**Calculated Fermi velocity and density of states near the Fermi level of crystals of the CsCl type**

Calculated values (LDA, SIESTA 5.4.2) of the Fermi velocity and density of states near the Fermi level for 10 crystals of the CsCl type follow. Structures had been relaxed with PBE before these calculations. The mean atomic mass column follows directly from each formula.

\begin{tabular}{lrrr}
\hline
crystal & mean Fermi velocity (×10⁵ m/s) & mean atomic mass (u) & DOS within 0.2 eV of the Fermi level (states/eV per atom) \\
\hline
NiPd & 2.42 & 83 & 1.7 \\
GaCo & 2.50 & 64 & 0.7 \\
CoMo & 2.65 & 77 & 2.0 \\
AlCo & 3.16 & 43 & 0.5 \\
GaRu & 4.71 & 85 & 0.9 \\
AlRh & 4.94 & 65 & 0.3 \\
GaNi & 6.61 & 64 & 0.5 \\
InNi & 7.07 & 87 & 0.5 \\
NaIn & 10.71 & 69 & 0.5 \\
ZnCu & 13.00 & 64 & 0.2 \\
\hline
\end{tabular}

As a rule, a higher Fermi velocity goes with a lower density of states near the Fermi level, though not in every case. Compare NaIn with AlRh: Fermi velocity 10.71 ×10⁵ m/s against 4.94 ×10⁵ m/s, density of states near the Fermi level 0.5 states/eV per atom against 0.3 states/eV per atom. The Fermi velocity of NaIn is higher, yet its density of states near the Fermi level is higher. Density of states near the Fermi level ranges from 0.2 states/eV per atom for ZnCu to 2.0 states/eV per atom for CoMo.